The following table gives the density, lattice parameter c and minimum direct gap for 8 crystals of space group P2_1/c that contain phosphorus. These values come from r2SCAN calculations carried out in VASP.

```
crystal,density (g/cm³),c (Å),minimum direct gap (eV)
IrP2,9.20,5.87,1.7
RuP4,4.84,7.12,1.1
CuP2,4.36,7.50,1.0
ZnP2,3.60,7.53,1.0
HgP4,4.97,7.82,0.9
CdP4,3.80,7.65,0.8
CdP2,4.11,7.95,0.7
HgP2,6.26,7.94,0.4
```

The minimum direct gap mostly decreases as the lattice parameter c increases. HgP4 departs from this trend. Its lattice parameter c is larger than that of CdP4 (7.82 Å against 7.65 Å), yet its minimum direct gap is larger (0.9 eV against 0.8 eV). Along the series ZnP2 7.53 Å, CdP2 7.95 Å, HgP2 7.94 Å, the lattice parameter c changes direction as the element moves down its group.